For 10 films that contain sulfur, ionisation energy, electron affinity and minimum direct gap as calculated with PBEsol using GPAW. Geometries come from a relaxation with LDA.

| crystal | crystal structure | film | ionisation energy (eV) | electron affinity (eV) | minimum direct gap (eV) |
|---|---|---|---|---|---|
| Cd2TeS(11-20) | P3m1 | 4.3 Å | 5.761 | 3.43 | 2.331 |
| PbS(001) | rock salt | 17.5 Å | 4.335 | 3.54 | 0.793 |
| ZrPbS3(010) | Pnma | 5.6 Å | 5.378 | 3.92 | 1.489 |
| Sb4Te3S3(010) | C2/m | 8.2 Å | 4.694 | 3.94 | 0.822 |
| SiS2(110) | I-42d | 9.5 Å | 6.328 | 4.01 | 2.320 |
| HfSnS3(010) | Pnma | 3.7 Å | 6.133 | 4.18 | 1.982 |
| AlInS3(10-10) | P6_3/mmc | 6.8 Å | 5.742 | 4.78 | 0.963 |
| ZnHg2Te2S(010) | – | 13 Å, S at the surface | 5.086 | 4.78 | 0.305 |
| ZrSnS4(110) | Imma | 7.6 Å | 6.139 | 5.21 | 0.951 |
| Sc2SeS2(100) | I-4m2 | 7.6 Å | 5.689 | 5.25 | 0.438 |

Minimum direct gap is largest for Cd2TeS(11-20) (2.331 eV) and smallest for ZnHg2Te2S(010) (0.305 eV). Crystals with a higher ionisation energy mostly have a larger minimum direct gap. ZnHg2Te2S(010) and PbS(001) go against this. ZnHg2Te2S(010) has the higher ionisation energy (5.086 eV against 4.335 eV) but a smaller minimum direct gap (0.305 eV against 0.793 eV). The ionisation energy of Cd2TeS(11-20) (5.761 eV) is close to that of AlInS3(10-10) (5.742 eV), while their minimum direct gap differs clearly, 2.331 eV against 0.963 eV.